Crystals of two elements: density and volume per atom

For 12 crystals of two elements, the table gives the density and volume per atom as calculated with PET-OMAD-S in UPET.

```
crystal,structure,density (g/cm³),volume per atom (Å³)
Sr2Si,antifluorite,3.169,35.52
ScP2,P6/mmm,3.699,16.00
SbF3,Pnma,4.740,15.65
BaC2,R-3m,4.816,18.54
SnSb,Pmma,7.231,27.61
CoAs2,Pnnm,7.655,15.10
In2Cu,C2/m,8.097,20.04
Al2W,Cmmm,8.837,14.90
Rh2P,antifluorite,9.560,13.71
WMo4,Fmmm,12.232,15.41
RhRu,P4/mmm,12.636,13.40
RhRu,P2/m,12.662,13.38
```

Sr2Si has the largest volume per atom in the table (35.52 Å³), and RhRu (P2/m) has the smallest volume per atom (13.38 Å³). A larger volume per atom largely goes together with a lower density, though not for every pair of crystals. Compared with ScP2, SnSb has a larger volume per atom (27.61 Å³ against 16.00 Å³) but a higher density (7.231 g/cm³ against 3.699 g/cm³), contrary to the trend. ScP2 has the smaller volume per atom, yet SnSb is denser. This follows from the mean atomic masses, 120.23 u for SnSb and 35.63 u for ScP2: dividing mass by volume per atom gives the higher density for SnSb.